Table: Poisson's ratio, linear thermal expansion coefficient at 300 K and Grüneisen parameter for crystals that contain sulfur

For this entry we calculated the Poisson's ratio, linear thermal expansion coefficient at 300 K and Grüneisen parameter of 14 crystals that contain sulfur, using PBEsol as implemented in VASP 6.6.1.

| crystal | Poisson's ratio | linear thermal expansion at 300 K (×10⁻⁶/K) | Grüneisen parameter at 300 K |
|---|---|---|---|
| CdHgS2 (P3m1) | 0.376 | 3.2 | 0.373 |
| CdHgS2 (Cm) | 0.376 | 2.3 | 0.276 |
| YTaS4 (P2/c) | 0.336 | 7.8 | 1.050 |
| Y2SeS (P4/mmm) | 0.314 | 12.5 | 1.962 |
| La2TeS (P4/mmm) | 0.307 | 12.7 | 1.952 |
| InTlS2 (R-3m) | 0.302 | 18.1 | 1.776 |
| Ga2CdS4 (I-4) | 0.266 | 7.9 | 0.577 |
| Y2PS (P4/mmm) | 0.227 | 9.7 | 1.585 |
| NaLuS2 (R-3m) | 0.226 | 16.7 | 1.386 |
| Be4TeS3 (P-43m) | 0.223 | 6.9 | 0.877 |
| Ga2S3 (Cc) | 0.214 | 9.5 | 0.567 |
| LiNbS2 (P6_3/mmc) | 0.212 | 12.0 | 1.351 |
| TiS (WC type) | 0.211 | 7.8 | 1.465 |
| Fe2SeS3 (Pm) | 0.191 | 7.7 | 1.476 |

Where the linear thermal expansion coefficient at 300 K is larger, the Grüneisen parameter is usually larger too. For Ga2S3 and Fe2SeS3 the rule breaks down. The linear thermal expansion coefficient at 300 K is 9.5 ×10⁻⁶/K for Ga2S3 and 7.7 ×10⁻⁶/K for Fe2SeS3, while the Grüneisen parameter is 0.567 for Ga2S3 and 1.476 for Fe2SeS3, so the Grüneisen parameter of Ga2S3 is smaller.